Longitudinal speed of sound, minimum optical phonon frequency and formation energy across crystals that contain platinum

The table below lists the longitudinal speed of sound, minimum optical phonon frequency and formation energy of 14 crystals that contain platinum, calculated with SevenNet-0 in SevenNet 0.13.0.

| crystal | structure | longitudinal speed of sound (km/s) | min. optical phonon at Γ (cm⁻¹) | formation energy (eV/atom) |
|---|---|---|---|---|
| MgCdPt4 | P-6 | 3.57 | 54.5 | −0.41 |
| Mn2Fe2Co3Pt7 | P4mm | 3.16 | 26.9 | −0.10 |
| Co2Cu4PdPt | P4mm | 4.36 | 46.0 | 0.04 |
| PdPtSi | half-Heusler | 4.49 | 149.6 | −0.72 |
| Al2NiPt | I4/mmm | 4.46 | 55.3 | −0.83 |
| NiPtRu2Si4 | Pm | 5.20 | 80.1 | −0.63 |
| PdPtSi2 | Pmn2_1 | 4.44 | 42.6 | −0.62 |
| NaMgPt4 | P-6 | 3.54 | 58.2 | −0.38 |
| Co6NiPt | P4/mmm | 5.11 | 97.3 | −0.01 |
| NiPd2PtGe4 | Pm | 3.90 | 53.5 | −0.42 |
| NiPtSi | half-Heusler | 4.48 | 187.3 | −0.61 |
| NiAg2Pt | P3m1 | 3.90 | 39.9 | 0.10 |
| GaPt2Sb | Pmn2_1 | 3.38 | 48.6 | −0.55 |
| Ni2Pt2SiGe3 | Pm | 3.88 | 36.5 | −0.44 |

The highest longitudinal speed of sound belongs to NiPtRu2Si4, and the lowest to Mn2Fe2Co3Pt7. In general, where the longitudinal speed of sound is higher, the minimum optical phonon frequency is higher too, with some exceptions. PdPtSi2 does not fit this tendency. Its longitudinal speed of sound is higher than that of NaMgPt4 (4.44 km/s against 3.54 km/s), yet its minimum optical phonon frequency is lower (42.6 cm⁻¹ against 58.2 cm⁻¹). Averaged over the 7 crystals that contain nickel, the longitudinal speed of sound is 4.42 km/s. For the rest it is 3.85 km/s. With a longitudinal speed of sound of 4.49 km/s, PdPtSi is very close to Al2NiPt at 4.46 km/s. In minimum optical phonon frequency, however, the two are well apart, at 149.6 cm⁻¹ and 55.3 cm⁻¹.